# Values of work function and density of states near the Fermi level for films with (11-20) faces

The table lists 7 films with (11-20) faces together with their work function and density of states near the Fermi level. All values were calculated with vdW-DF-C09 in SIESTA 5.4.2. Before these calculations, each structure had been relaxed with PBE.

| crystal | crystal structure | film | work function (eV) | DOS within 0.2 eV of the Fermi level (states/eV per atom) |
|---|---|---|---|---|
| AlWN2(11-20) | P3m1 | 4.5 Å | 3.47 | 0.247 |
| Nb2CN(11-20) | P3m1 | 9.9 Å | 3.78 | 0.575 |
| FeNi(11-20) | WC type | 8.8 Å | 4.08 | 1.027 |
| CrN(11-20) | WC type | 9.4 Å | 4.56 | 0.908 |
| PtTe(11-20) | R-3m | 5.9 Å | 4.62 | 0.636 |
| CoNiAs2(11-20) | P-3m1 | 5.4 Å | 4.82 | 0.804 |
| MoSi3C4(11-20) | P3m1 | 4.7 Å | 4.84 | 0.303 |

The work function and the density of states near the Fermi level show no clear relation in this table.